The values in this table are density of states near the Fermi level and work function for 8 films with (110) faces, calculated in the unnamed code at the HSE06 level. For the structures themselves, a relaxation with r2SCAN was done first, and these calculations start from it.

| crystal | crystal structure | film | DOS within 0.2 eV of the Fermi level (states/eV per atom) | work function (eV) |
|---|---|---|---|---|
| Zr3AlIn2(110) | P4/mmm | 4.4 Å | 1.3 | 3.69 |
| Nb8In(110) | I4/mmm | 6.9 Å | 1.1 | 4.53 |
| Ti4Al5Ag(110) | P4/mmm | 4.0 Å | 0.8 | 3.86 |
| Ti2TaBi(110) | P4/mmm | 12.3 Å | 0.5 | 4.22 |
| TaAl5Rh4(110) | P4/mmm | 6.2 Å | 0.5 | 4.56 |
| Ta2Ni3(110) | P4/nmm | 4.4 Å | 0.4 | 4.52 |
| MnRhSb(110) | half-Heusler | 4.2 Å | 0.4 | 4.23 |
| Y4TaN5(110) | I4 | 10.5 Å | 0.3 | 2.55 |

In this table there is no clear relation between the density of states near the Fermi level and the work function. The mean density of states near the Fermi level is 0.4 states/eV per atom for the 4 crystals that contain tantalum and 0.9 states/eV per atom for all the others. Of all the entries, Zr3AlIn2(110) comes out with the highest density of states near the Fermi level (1.3 states/eV per atom) and Y4TaN5(110) with the lowest (0.3 states/eV per atom).